Band gaps of crystals that contain zinc

7 crystals that contain zinc with their band gaps, calculated with HSE06 in the unnamed code. Structures were relaxed beforehand with PBE. Mean atomic mass: from the formula, not from the calculations.

| crystal | mean atomic mass (u) | band gap (eV) |
|---|---|---|
| MgZnO2 (P-4m2) | 30.4 | 3.562 |
| MgZnSn2O6 (R3) | 42.3 | 3.541 |
| Zn2SeS (P3m1) | 60.4 | 2.456 |
| ZnCr2S4 (spinel) | 42.5 | 1.693 |
| Zn3P2 (P4_2/nmc) | 51.6 | 1.165 |
| ZnCd4Hg3Se8 (Cm) | 109.3 | 0.801 |
| ZnTe (rock salt) | 96.5 | 0.000 |

Crystals with a larger band gap mostly have a lower mean atomic mass. For Zn2SeS the band gap is larger than for ZnCr2S4 (2.456 eV, 1.693 eV), but the mean atomic mass is higher (60.4 u, 42.5 u). Of all entries, MgZnO2 has the largest band gap and ZnTe the smallest band gap, with 3.562 eV and 0.000 eV.